## Crystals that contain ruthenium: Fermi velocity and volume per atom

We calculated the Fermi velocity and volume per atom of 8 crystals that contain ruthenium with optB86b-vdW in VASP 6.6.1, and the results are listed below.

| crystal | structure | mean Fermi velocity (×10⁵ m/s) | volume per atom (Å³) |
|---|---|---|---|
| AlRu | CsCl type | 5.53 | 13.382 |
| RhRu3 | Cu3Au type | 6.15 | 13.621 |
| CoRuMo2 | P4/mmm | 4.53 | 13.644 |
| NiPdPtRu | Pmmm | 2.82 | 13.668 |
| AlRu | P3m1 | 3.58 | 14.333 |
| TiRu | CsCl type | 7.17 | 14.337 |
| RuMo | R-3m | 5.65 | 14.604 |
| AgRu | R-3m | 3.62 | 15.151 |

We looked for a connection between the volume per atom and the Fermi velocity in these data, but there is no clear one. Compare RhRu3 with NiPdPtRu: the volume per atom is almost equal, 13.621 Å³ against 13.668 Å³, while the Fermi velocity is 6.15 ×10⁵ m/s against 2.82 ×10⁵ m/s.